### Density and density of states near the Fermi level of crystals of space group P-3m1

The table lists density and density of states near the Fermi level for 8 crystals of space group P-3m1, calculated with LDA in Quantum ESPRESSO. Unlike the other columns, mean atomic mass is fixed by the formula.

```
crystal	mean atomic mass (u)	density (g/cm³)	DOS within 0.2 eV of the Fermi level (states/eV per atom)
TaCrWC	107	14.17	0.81
Ta2Nb2BC	95	11.50	0.64
WMo2	125	13.71	0.56
ZrTi2N3	38	6.39	0.34
SnP	75	5.15	0.22
SrAl2H2	29	3.10	0.06
SrIn2H2	64	5.92	0.05
SrGa2H2	46	5.28	0.05
```

Mean density of states near the Fermi level: 0.05 states/eV per atom for the 3 crystals that contain hydrogen, 0.51 states/eV per atom for the rest. The table shows a tendency for density of states near the Fermi level to follow density. Crystals with a higher density mostly have a higher density of states near the Fermi level. The tendency does not hold for SrIn2H2 and SnP. Despite a higher density (5.92 g/cm³ against 5.15 g/cm³), SrIn2H2 has a lower density of states near the Fermi level, 0.05 states/eV per atom against 0.22 states/eV per atom.